The table below lists the volume per atom, maximum zone-centre phonon frequency without LO shift, minimum optical phonon frequency and density of 12 crystals of two elements, all calculated with optB88-vdW in SIESTA 5.4.2.

| crystal | volume per atom (Å³) | max. phonon at Γ, no LO shift (cm⁻¹) | min. optical phonon at Γ (cm⁻¹) | density (g/cm³) |
|---|---|---|---|---|
| CdSe (wurtzite) | 29.7 | 180.9 | 33.10 | 5.4 |
| LaCu2 (P6/mmm) | 20.8 | 191.3 | 116.15 | 7.1 |
| NaAs (P4/mmm) | 20.8 | 223.4 | 142.95 | 3.9 |
| Al2Au (antifluorite) | 19.1 | 246.0 | 207.82 | 7.3 |
| V2Co (antifluorite) | 14.2 | 256.4 | 216.54 | 6.3 |
| NbSi2 (I4/mmm) | 15.2 | 314.3 | 237.36 | 5.4 |
| Al3Rh (Cu3Au type) | 14.8 | 350.5 | 117.39 | 5.1 |
| SrSi2 (P4_132) | 23.7 | 399.4 | 54.42 | 3.4 |
| AsP3 (Cm) | 21.4 | 423.6 | 104.10 | 3.3 |
| FeSi (P2_13) | 11.2 | 470.6 | 217.67 | 6.2 |
| OsSi (P2_13) | 14.1 | 471.9 | 125.61 | 12.9 |
| RuO2 (rutile) | 10.7 | 696.9 | 162.36 | 6.9 |

Sorting the table by minimum optical phonon frequency shows that the volume per atom mostly goes the other way, so a higher minimum optical phonon frequency tends to go with a smaller volume per atom. Compare NbSi2 with RuO2: the minimum optical phonon frequency is higher for NbSi2 (237.36 cm⁻¹ against 162.36 cm⁻¹), while the volume per atom is larger (15.2 Å³ against 10.7 Å³). At the top of the range, the volume per atom of CdSe is largest, at 29.7 Å³. At the bottom sits RuO2, with 10.7 Å³.